Outward shift of the neighbours, defect formation energy and density of states near the Fermi level of selected point defects in crystals that contain tungsten

Below are 7 point defects in crystals that contain tungsten with their outward shift of the neighbours, defect formation energy and density of states near the Fermi level. The values come from LDA calculations in the unnamed code.

```
crystal   crystal structure                                                     defect  mean outward shift of neighbours (Å)  defect formation energy (eV)  DOS within 0.4 eV of the Fermi level (states/eV per atom)
Ta2W2CN3               Cmm2                         W-on-Ta antisite, cell of 32 atoms                                   0.0                          1.75                                                       0.28
WSi2                 I4/mmm                                W vacancy, cell of 26 atoms                                   0.0                          3.42                                                       0.16
Ti2NbWO8                 Pm                 Ti vacancy (site 1 of 2), cell of 23 atoms                                   0.1                          5.97                                                       0.17
WB                 I4_1/amd                                W vacancy, cell of 31 atoms                                  -0.1                          0.87                                                       0.31
WMoSi4                 Cmmm  Si vacancy (next to 3 Mo, 5 Si and 2 W), cell of 47 atoms                                   0.0                          2.92                                                       0.25
WMoN2                  P3m1                  W vacancy (site 1 of 2), cell of 31 atoms                                   0.0                          0.74                                                       0.35
W3Mo5N8                  Pm                 Mo vacancy (site 4 of 5), cell of 31 atoms                                   0.0                          1.00                                                       0.36
```

On the whole, the defect formation energy is lower where the density of states near the Fermi level is higher. Compare the Ti vacancy in Ti2NbWO8 with the W vacancy in WSi2: the density of states near the Fermi level is 0.17 states/eV per atom and 0.16 states/eV per atom respectively, so the Ti vacancy in Ti2NbWO8 has the higher density of states near the Fermi level, yet its defect formation energy is higher (5.97 eV against 3.42 eV). The Ti vacancy in Ti2NbWO8 has the highest defect formation energy in the table (5.97 eV) and the W vacancy in WMoN2 the lowest (0.74 eV). For the 3 crystals that contain nitrogen, the mean defect formation energy is 1.16 eV. The remaining crystals give 3.29 eV.

We treat the defects as neutral. Their energies refer to exchange of atoms with the pure elements.